### Data on maximum atomic spin moments for crystals of two elements

Using the unnamed code at the r2SCAN level, we calculated the maximum atomic spin moments of 10 crystals of two elements. The table summarizes the results. Prior relaxation of the structures used PBEsol. The mean atomic mass is not a calculated result but follows from the chemical formula.

| crystal | mean atomic mass (u) | max. spin moment of an atom (μB) |
|---|---|---|
| FePd (R-3m) | 81.1 | 3.0 |
| ErS2 (P4/nmm) | 77.1 | 2.9 |
| YFe3 (R-3m) | 64.1 | 2.6 |
| MnO2 (rutile) | 29.0 | 2.4 |
| Fe3C (R-3c) | 44.9 | 2.2 |
| MnSi (P2_13) | 41.5 | 2.0 |
| CoCu3 (Cmcm) | 62.4 | 1.9 |
| V2O3 (Ia-3) | 30.0 | 1.6 |
| Mg2Co (P6_222) | 35.8 | 1.4 |
| CoS2 (Pa-3) | 41.0 | 0.9 |

With 3.0 μB, FePd shows the largest maximum atomic spin moment. CoS2 shows the smallest, with 0.9 μB. Crystals with a larger maximum atomic spin moment tend to have a higher mean atomic mass as well. MnO2 departs from this trend: its maximum atomic spin moment of 2.4 μB exceeds the 1.9 μB of CoCu3, yet its mean atomic mass of 29.0 u is lower than the 62.4 u of CoCu3. A further exception is V2O3: its maximum atomic spin moment is larger than that of CoS2 (1.6 μB against 0.9 μB), yet its mean atomic mass is lower (30.0 u against 41.0 u). For the 3 crystals that contain cobalt, the maximum atomic spin moment averages 1.4 μB, compared with 2.4 μB for the rest.